### Calculated values of band gap, volume per atom and density across crystals of space group Immm

For 8 crystals of space group Immm, we calculated the band gap, volume per atom and density with RPBE, using SIESTA 5.4.2, and the results are collected in the table below.

| crystal | band gap (eV) | volume per atom (Å³) | density (g/cm³) |
|---|---|---|---|
| HfTi2N3 | 0.000 | 10.7 | 8.217 |
| Cd7Se5S2 | 0.000 | 23.8 | 6.205 |
| La3Ge2N3O4 | 0.000 | 13.6 | 6.819 |
| La3Sn2N3O4 | 0.737 | 15.6 | 6.764 |
| La3Ti2N3O4 | 0.993 | 13.9 | 6.177 |
| La3Si2N3O4 | 0.995 | 12.4 | 6.458 |
| ZrHfSi2O8 | 1.515 | 10.7 | 5.888 |
| HfTi3O8 | 1.901 | 11.4 | 5.457 |

The series La3Si2N3O4 0.995 eV, La3Ge2N3O4 0.000 eV, La3Sn2N3O4 0.737 eV, in which a single element moves down its group, shows no monotonic change in the band gap. Crystals with a larger band gap tend to have a lower density. The trend does not hold for La3Sn2N3O4 and Cd7Se5S2. Although the band gap of La3Sn2N3O4, 0.737 eV, is larger than that of Cd7Se5S2, 0.000 eV, its density is higher, at 6.764 g/cm³ against 6.205 g/cm³. With RPBE, calculated band gaps tend to fall below the measured values. Volumes from RPBE tend to be slightly larger than measured values, which makes the resulting densities slightly too low. Some of these crystals exist only on paper, and calculations of this kind cannot show whether all of them can be made.